We take 15 films with (100) faces that contain sulfur and compare their electron affinity and minimum direct gap, calculated with PBEsol using GPAW 26.7.0.

```
crystal         crystal structure                     film  electron affinity (eV)  minimum direct gap (eV)
Mg3Se2S(100)                I-4m2                    4.1 Å                     3.0                      3.2
Zn3SeS2(100)                 Imm2                    3.9 Å                     3.3                      2.7
LiGaSeS(100)               Pmn2_1                    9.7 Å                     3.8                      2.1
RbLiS(100)                 P4/nmm                    6.5 Å                     1.9                      2.1
K2S3(100)                  Cmc2_1                    3.6 Å                     2.9                      1.9
RbAuS(100)                      –  10 Å, Au at the surface                     2.4                      1.9
Cd2PbS3(100)                 Imm2                    6.3 Å                     3.6                      1.7
CsTlP2S6(100)                Imm2                   14.2 Å                     4.0                      1.7
Zn2HgSeS2(100)               Imm2                    5.9 Å                     4.1                      1.6
CuAgS(100)                   Cmcm                    5.8 Å                     3.8                      1.6
TlS(100)                   I4/mcm                    7.7 Å                     4.4                      1.3
Cd2HgSe2S(100)               Imm2                    6.4 Å                     4.4                      1.2
Te8S(100)                      C2                    7.4 Å                     4.1                      0.8
Hg5Te4S(100)                 Imm2                    9.1 Å                     4.3                      0.7
MgHg2Te2S(100)               Imm2                    6.7 Å                     4.4                      0.7
```

A larger minimum direct gap usually comes with a smaller electron affinity here, with some exceptions. Compare Zn3SeS2(100) and RbAuS(100). The minimum direct gap of Zn3SeS2(100) is larger (2.7 eV against 1.9 eV), but its electron affinity is larger (3.3 eV against 2.4 eV).